### Electron affinity, ionisation energy and band gap, computed for films with (0001) faces

So what's in the table: 8 films with (0001) faces, with electron affinity, ionisation energy and band gap for each, worked out using PBEsol in GPAW 26.7.0.

```
crystal,crystal structure,film,electron affinity (eV),ionisation energy (eV),band gap (eV)
Al2O3(0001),R-3c,10.9 Å,1.705,6.561,4.856
YOF(0001),R-3m,12.5 Å,1.793,6.440,4.647
SiO2(0001),–,"7 Å, O at the surface",4.879,8.536,3.657
Bi2O3(0001),R-3c,4.6 Å,2.481,4.278,1.797
Mg2Pt3O8(0001),R-3m,4.8 Å,2.783,4.405,1.622
Ga2Se3(0001),P6_122,16.0 Å,4.859,5.821,0.962
Sn(0001),P6_3/mmc,"7.5 Å, H-capped",4.357,4.667,0.310
Te(0001),–,"12 Å, Te at the surface",5.096,5.264,0.169
```

Band gap and electron affinity mostly pull in opposite directions in this table. SiO2(0001) and Mg2Pt3O8(0001) don't follow the trend. The band gap of SiO2(0001) is 3.657 eV, that of Mg2Pt3O8(0001) 1.622 eV, yet SiO2(0001) has the larger electron affinity: 4.879 eV against 2.783 eV. The largest band gap in the table belongs to Al2O3(0001), at 4.856 eV, and the smallest to Te(0001), at 0.169 eV. The 5 crystals that contain oxygen have a mean band gap of 3.316 eV, the rest 0.480 eV.